**Band gap, ionisation energy and electron affinity of films that contain oxygen**

The table lists band gap, ionisation energy and electron affinity for 7 films that contain oxygen. All values were calculated at the LDA level with Quantum ESPRESSO 7.5. We did not relax the structures again here. They had already been relaxed with PBE.

| crystal | crystal structure | film | band gap (eV) | ionisation energy (eV) | electron affinity (eV) |
|---|---|---|---|---|---|
| In2O3(10-11) | R-3c | 9.2 Å | 0.81 | 6.965 | 6.2 |
| Ta2O5(010) | – | 13 Å, O at the surface | 0.88 | 5.974 | 5.1 |
| CO2(101) | P4_12_12 | 9.9 Å | 4.62 | 9.698 | 5.1 |
| Sc2Si2O7(110) | C2/m | 10.3 Å | 3.97 | 7.498 | 3.5 |
| Cs2O(11-20) | R-3m | 6.4 Å | 0.61 | 2.579 | 2.0 |
| ZrO2(010) | P2_1/c | 10.5 Å | 2.11 | 4.003 | 1.9 |
| BaCO3(11-20) | R3m | 8.1 Å | 3.84 | 5.358 | 1.5 |

CO2(101) has the largest band gap here (4.62 eV). Cs2O(11-20) has the smallest (0.61 eV). On the whole, the ionisation energy is higher in crystals whose band gap is larger. The tendency does not hold for ZrO2(010) compared with In2O3(10-11). ZrO2(010) has the larger band gap, 2.11 eV against 0.81 eV. Its ionisation energy of 4.003 eV is still lower than the 6.965 eV of In2O3(10-11).